## Static permittivity, volume per atom and minimum optical phonon frequency of crystals of three elements, calculated

This memo covers 7 crystals of three elements. For each, static permittivity, volume per atom and minimum optical phonon frequency were calculated with r2SCAN, using the unnamed code.

| crystal | static relative permittivity | volume per atom (Å³) | min. optical phonon at Γ (cm⁻¹) |
|---|---|---|---|
| NaAlO2 (R-3m) | 7.93 | 9.4 | 208.4 |
| ScVO4 (I4_1/a) | 21.77 | 10.4 | 184.6 |
| LiBiO3 (R-3) | 13.32 | 12.4 | 90.8 |
| Ba2SnO4 (I4/mmm) | 17.35 | 16.4 | 90.7 |
| Ba4Ta2O9 (P6_3/m) | 16.98 | 17.7 | 37.8 |
| Lu3NbO7 (Pnma) | 24.88 | 12.7 | 37.3 |
| AlAgS2 (I-42d) | 7.62 | 21.2 | 37.0 |

In most cases, a larger volume per atom goes with a lower minimum optical phonon frequency. The trend fails for Ba2SnO4 and Lu3NbO7. Of the two, Ba2SnO4 has the larger volume per atom, at 16.4 Å³ against 12.7 Å³. Yet its minimum optical phonon frequency of 90.7 cm⁻¹ is higher than the 37.3 cm⁻¹ of Lu3NbO7. AlAgS2 has the largest volume per atom in the table, at 21.2 Å³. NaAlO2 has the smallest, at 9.4 Å³.